### Point defects in crystals that contain tin: maximum gap near the Fermi level and substitution energy

These are my PBEsol results from the unnamed code for 14 point defects in crystals that contain tin, listing the maximum gap near the Fermi level and substitution energy of each.

| crystal | crystal structure | defect | max. gap near the Fermi level (eV) | substitution energy (eV) |
|---|---|---|---|---|
| CdSnO3 | R-3 | F-doped, cell of 40 atoms | 0.90 | -0.467 |
| Ca2SnO4 | Pbam | Si-doped, cell of 28 atoms | 2.75 | -2.025 |
| SnS2 | Fd-3m | Pd-doped, cell of 24 atoms | 1.00 | 0.397 |
| Si3SnO8 | Immm | In-doped, cell of 48 atoms | 3.60 | 2.414 |
| TiSnO4 | Cmmm | Zr-doped, cell of 24 atoms | 1.85 | -0.980 |
| Cu2ZnSnS4 | Pmn2_1 | Cd-doped, cell of 32 atoms | 0.60 | 0.433 |
| Sr4SnO6 | R-3c | Ge-doped, cell of 44 atoms | 3.01 | -0.214 |
| SnSeO4 | Pnma | In-doped, cell of 24 atoms | 0.87 | 1.055 |
| Ge2SnC3 | Cc | B-doped, cell of 36 atoms | 1.22 | 0.681 |
| ThPdSn | half-Heusler | Zr-doped, cell of 24 atoms | 0.28 | 0.482 |
| GeSn3O8 | C2/m | Sb-doped, cell of 48 atoms | 0.67 | 1.282 |
| ZnSnP2 | I-42d | N-doped, cell of 32 atoms | 0.32 | 1.067 |
| Sn3N4 | P31c | Ce-doped, cell of 28 atoms | 0.41 | -2.754 |
| Ba2ZrSnO6 | P4/mmm | Cl-doped, cell of 40 atoms | 2.61 | 4.299 |

The substitution energy ranges from -2.754 eV for Ce-doped Sn3N4 up to 4.299 eV for Cl-doped Ba2ZrSnO6. I can't see any clear relation between the substitution energy and the maximum gap near the Fermi level in this table.

All defects here are neutral, with energies given for atoms exchanged with the pure elements.